Crystals of the Cu3Au type: density and volume per atom

The following 14 crystals of the Cu3Au type are listed with their density and volume per atom, as calculated with PET-MAD-S 1.6 in the program UPET. The mean atomic mass in the table is not a result of the calculations but follows directly from the chemical formula.

```
crystal	density (g/cm³)	mean atomic mass (u)	volume per atom (Å³)
HfRh3	13.478	121.8	15.01
ZrIr3	17.888	167.0	15.50
InPd3	11.267	108.5	15.99
LiAg3	8.262	82.6	16.61
Ag3Pt	12.892	129.7	16.70
LuPt3	18.849	190.1	16.74
Ag3Au	12.293	130.1	17.58
CdAu3	16.052	175.8	18.19
MgIn3	6.360	92.2	24.07
CaIn3	6.247	96.1	25.55
SrIn3	6.438	108.0	27.86
BaIn3	6.432	120.4	31.10
Ca3Pb	4.235	81.9	32.10
La3Mg	5.553	110.3	32.97
```

Among these crystals, the volume per atom is largest for La3Mg and smallest for HfRh3, at 32.97 Å³ and 15.01 Å³ respectively. As a rule, a higher density goes with a smaller volume per atom, though the pattern is not strict. One counterexample is CdAu3, whose density of 16.052 g/cm³ is higher than that of InPd3 (11.267 g/cm³), although its volume per atom, 18.19 Å³, is larger than the 15.99 Å³ of InPd3. The atoms of CdAu3 have a mean mass of 175.8 u, while those of InPd3 average 108.5 u. Because density is the mean atomic mass divided by the volume per atom, this makes CdAu3 the denser of the two, even though its volume per atom is larger. LuPt3 is another exception: it has the higher density (18.849 g/cm³ against 13.478 g/cm³ for HfRh3), yet its volume per atom is larger, at 16.74 Å³ compared with 15.01 Å³. Density equals the mean atomic mass divided by the volume per atom. For LuPt3 the mean atomic mass is 190.1 u, against 121.8 u for HfRh3, and this explains why LuPt3 is the denser crystal despite its larger volume per atom. The series MgIn3 24.07 Å³, CaIn3 25.55 Å³, SrIn3 27.86 Å³, BaIn3 31.10 Å³ differs only in one element, taken from successive rows of the same group. The volume per atom rises with each step.